Here are 10 crystals of two elements with their Debye temperature and shear modulus, all calculated with PBE in GPAW.

```
crystal,elastic Debye temperature (K),shear modulus (GPa)
CrSi2 (I4/mmm),838.99,172.1
Si3N4 (P6_3/m),926.23,117.5
TiAs (NiAs type),424.58,64.2
InN (zinc blende),368.69,52.0
CaS (rock salt),450.54,39.2
ZnS2 (Pa-3),372.62,34.5
Ti3Au (Cu3Au type),250.70,30.5
SiSe2 (I-42d),213.48,14.4
CuI (wurtzite),175.02,14.2
InTe (Pnnm),150.55,13.1
```

The shear modulus is highest for CrSi2, at 172.1 GPa, and lowest for InTe, at 13.1 GPa. Crystals with a higher shear modulus mostly have a higher Debye temperature as well, though not without exception. Compare CrSi2 with Si3N4. The shear modulus is 172.1 GPa for CrSi2 and 117.5 GPa for Si3N4. The Debye temperature is 838.99 K and 926.23 K. So CrSi2 has the higher shear modulus and yet the lower Debye temperature. Of the crystals in the table, 3 contain silicon. Their mean shear modulus is 101.3 GPa, against 35.4 GPa for the others.